Below you'll find band gap, mean nearest-neighbour distance and ionisation energy for 11 films with (11-20) faces. These are calculated values (PBEsol, run in the unnamed plane-wave code).

| crystal | crystal structure | film | band gap (eV) | mean nearest-neighbour distance (Å) | ionisation energy (eV) |
|---|---|---|---|---|---|
| ScGaO3(11-20) | R3c | 5.2 Å | 2.937 | 1.927 | 6.6 |
| KBrO3(11-20) | R3m | 17.8 Å | 3.814 | 1.891 | 6.4 |
| Zn3Hg2S5(11-20) | R3m | 3.9 Å | 2.014 | 2.297 | 5.9 |
| Zn3Hg2TeS4(11-20) | – | 8 Å, Te at the surface | 1.511 | 2.368 | 5.5 |
| MgHgTe2(11-20) | R3m | 9.2 Å | 1.310 | 2.754 | 5.4 |
| Al4SbAsP2(11-20) | R3m | 8.0 Å | 0.838 | 2.394 | 5.2 |
| Sc2BiP(11-20) | P6_3/mmc | 3.8 Å | 0.528 | 2.619 | 5.1 |
| Al2GaSb3(11-20) | P3m1 | 4.3 Å | 1.271 | 2.611 | 5.0 |
| Ga2BSbAs2(11-20) | P3m1 | 9.7 Å | 0.533 | 2.268 | 4.8 |
| SrCaCu2P2(11-20) | P-3m1 | 6.0 Å | 0.442 | 2.465 | 3.9 |
| SrCuAs(11-20) | P6_3/mmc | 6.3 Å | 0.159 | 2.576 | 3.8 |

Of all the crystals listed, KBrO3(11-20) has the largest band gap and SrCuAs(11-20) the smallest band gap: 3.814 eV and 0.159 eV, respectively. Broadly, the crystals with a larger band gap are the ones with a higher ionisation energy, though there are exceptions. One exception is KBrO3(11-20) compared with ScGaO3(11-20): the band gap of KBrO3(11-20) is larger (3.814 eV against 2.937 eV), but its ionisation energy is lower, at 6.4 eV against 6.6 eV.